Values of formation energy and minimum direct gap calculated for crystals of three elements

For 16 crystals of three elements, the formation energy and minimum direct gap were calculated with r2SCAN. The calculations were performed with VASP, and the results are collected in the table.

```
crystal   structure  formation energy (eV/atom)  minimum direct gap (eV)
CuAgI2       I4/mcm                       0.051                     0.58
AgSbSe         Pnma                      −0.131                     0.16
MgB2C2         Pnnm                      −0.277                     2.10
Cu2HgI4       P-42m                      −0.412                     0.64
AlGa2As3       P3m1                      −0.515                     1.24
Pb5Se3S2       C2/m                      −0.675                     0.68
Au2MoO4      spinel                      −0.853                     0.74
LiIrS2        P-3m1                      −0.905                     1.57
MgCdSe2        R-3m                      −1.036                     1.35
HfSi5N8         I-4                      −1.214                     4.04
SrPbTe2        R-3m                      −1.253                     1.97
WPb3O6        Fm-3m                      −1.516                     0.77
Ba2BrN         R-3m                      −1.523                     1.31
Ge2SnO6          C2                      −1.680                     3.36
K3SbO4        P-43n                      −1.727                     3.35
Na3TlF6       Fm-3m                      −2.471                     4.17
```

Where the formation energy is higher, the minimum direct gap is mostly smaller. One deviation from the trend is found when MgB2C2 is compared with WPb3O6: with a higher formation energy (−0.277 eV/atom against −1.516 eV/atom), MgB2C2 nevertheless has a minimum direct gap that is larger (2.10 eV against 0.77 eV). The formation energy is highest for CuAgI2 (0.051 eV/atom) and lowest for Na3TlF6 (−2.471 eV/atom).